### Computed maximum zone-centre phonon frequency without LO shift, Young's modulus, Poisson's ratio and volume per atom in crystals of two elements

We calculated the maximum zone-centre phonon frequency without LO shift, Young's modulus, Poisson's ratio and volume per atom of 11 crystals of two elements with EAM in LAMMPS 22 Jul 2025 and give the results in the table.

| crystal | max. phonon at Γ, no LO shift (cm⁻¹) | Young's modulus (GPa) | Poisson's ratio | volume per atom (Å³) |
|---|---|---|---|---|
| Al7Ag (P-6m2) | 273 | 71 | 0.37 | 17.0 |
| Cu3Pd (Cu3Au type) | 252 | 87 | 0.38 | 12.7 |
| Al5Co (P4/mmm) | 297 | 89 | 0.32 | 15.7 |
| Al5Cu (Pmmn) | 406 | 106 | 0.35 | 14.7 |
| Cu4Pt (R-3m) | 263 | 111 | 0.37 | 12.2 |
| Fe2Pd (P-6m2) | 251 | 117 | 0.36 | 12.9 |
| AuPt7 (Fm-3m) | 159 | 148 | 0.41 | 15.3 |
| Co3Cu5 (P2/m) | 298 | 153 | 0.31 | 11.5 |
| Co5Cu3 (P-6m2) | 309 | 154 | 0.33 | 11.4 |
| Co3Pd2 (C2/m) | 244 | 154 | 0.36 | 12.8 |
| Ni3Pd (Cu3Au type) | 280 | 166 | 0.32 | 12.0 |

No crystal here has a Young's modulus above that of Ni3Pd, which is 166 GPa, and none has one below that of Al7Ag, which is 71 GPa. Sorting by Young's modulus roughly sorts by volume per atom as well, but in the opposite direction. This does not hold for AuPt7 against Cu3Pd. With 148 GPa its Young's modulus is higher than the 87 GPa of Cu3Pd, but its volume per atom is larger: 15.3 Å³ compared with 12.7 Å³. The mean Young's modulus is 89 GPa for the 3 crystals that contain aluminium and 136 GPa for those that do not.